For 20 films with (100) faces we compute the band gap and ionisation energy with PBEsol, using VASP 6.6.1, and collect the results in the table below.

```
crystal            crystal structure                               film  band gap (eV)  ionisation energy (eV)
Sc2InN3(100)                    C2/m                             20.4 Å          0.735                     4.1
KLaTiO4(100)                  P4/nmm                              5.7 Å          2.351                     4.3
GaAlSb2(100)                   P-4m2                             15.2 Å          0.430                     4.7
Ga2InSbP2(100)                 I-4m2                              8.2 Å          0.616                     4.7
IrSbTe(100)                   Pca2_1                              6.4 Å          0.436                     4.9
Ga3In3SbAs5(100)                   –            12 Å, Sb at the surface          0.918                     4.9
HgTe(100)                zinc blende                              6.9 Å          0.740                     4.9
AlGa4As4P(100)                 I-4m2                              8.0 Å          0.952                     5.1
AlIn2As3(100)                  I-4m2                              4.2 Å          1.508                     5.2
Cd4HgTe5(100)                   Imm2                              9.2 Å          1.221                     5.2
Bi2Se2O(100)                  P4/nmm                              8.1 Å          0.771                     5.3
Mg5Zn10Te9S6(100)                  –             11 Å, S at the surface          1.339                     5.4
Al3In2As5(100)                  Imm2                              4.1 Å          1.747                     5.4
AlIn2P3(100)                   I-4m2                              4.1 Å          1.738                     5.5
GaAlN2(100)                   Pmn2_1                              7.9 Å          2.221                     5.8
Si3SnCl(100)                       –  13 Å, H-capped, Cl at the surface          0.672                     5.8
ZrTiO4(100)                     C2/m                             15.2 Å          1.943                     6.0
AlGaO3(100)                     C2/m                             11.7 Å          3.119                     6.8
LaNbSi2O8(100)                 I-4m2                             10.3 Å          2.498                     7.0
GeO2(100)                   P4_32_12                             10.0 Å          3.045                     8.3
```

- Among these crystals, GeO2(100) has the highest ionisation energy, 8.3 eV, and Sc2InN3(100) the lowest, 4.1 eV.
- The band gap and the ionisation energy largely move together: where the band gap is larger, the ionisation energy is usually higher too.
- KLaTiO4(100) and Si3SnCl(100) depart from the trend. With a band gap of 2.351 eV, KLaTiO4(100) exceeds Si3SnCl(100) (0.672 eV), yet the ionisation energy of KLaTiO4(100), 4.3 eV, is lower than that of Si3SnCl(100), 5.8 eV.
- The 6 crystals that contain oxygen have a mean ionisation energy of 6.3 eV, the others one of 5.1 eV.